The work function and density of states near the Fermi level shown here for 21 films with (110) faces that contain boron were obtained by calculation, with PBE as the method and VASP 6.6.1 as the program.

```
crystal        crystal structure                     film  work function (eV)  DOS within 0.2 eV of the Fermi level (states/eV per atom)
B3SbP2(110)                    –  10 Å, Sb at the surface               3.981                                                      0.182
Ga2B5N7(110)                   –   9 Å, Ga at the surface               3.109                                                      0.200
LaB6(110)                  Pm-3m                   14.7 Å               4.920                                                      0.210
MoB4(110)                   Immm                   10.2 Å               5.033                                                      0.246
Be2B(110)           antifluorite                    9.7 Å               4.790                                                      0.256
MnFeB8(110)                 P2/m                    7.5 Å               4.952                                                      0.325
TiVBC(110)                     –   8 Å, Ti at the surface               4.579                                                      0.333
NbVBC(110)                     –   8 Å, Nb at the surface               4.068                                                      0.376
Hf2Ta5B7(110)                  –  11 Å, Hf at the surface               3.656                                                      0.447
Pd2BC2(110)               I4/mmm                    4.1 Å               4.859                                                      0.501
Ta5Nb2B7(110)                  –  11 Å, Nb at the surface               4.048                                                      0.504
TaB(110)                       –  11 Å, Ta at the surface               4.266                                                      0.538
Nb2V3B5(110)                   –   8 Å, Nb at the surface               4.054                                                      0.563
Ta2V3B5(110)                   –   8 Å, Ta at the surface               4.308                                                      0.607
Hf2V3B5(110)                   –   8 Å, Hf at the surface               3.773                                                      0.643
VCrBC(110)                     –   8 Å, Cr at the surface               4.791                                                      0.703
ReWB(110)                   Fmmm                    8.1 Å               4.429                                                      0.731
VB(110)                        –    8 Å, V at the surface               4.333                                                      0.768
Ti2SiB(110)                    –    7 Å, B at the surface               4.179                                                      0.785
FeCo3B2(110)                Fmm2                    7.3 Å               4.569                                                      0.928
CoNi3B2(110)                Fmm2                    5.4 Å               4.806                                                      0.950
```

The density of states near the Fermi level and the work function do not appear to be connected in any evident way here. The work function spans from 3.109 eV for Ga2B5N7(110) up to 5.033 eV for MoB4(110).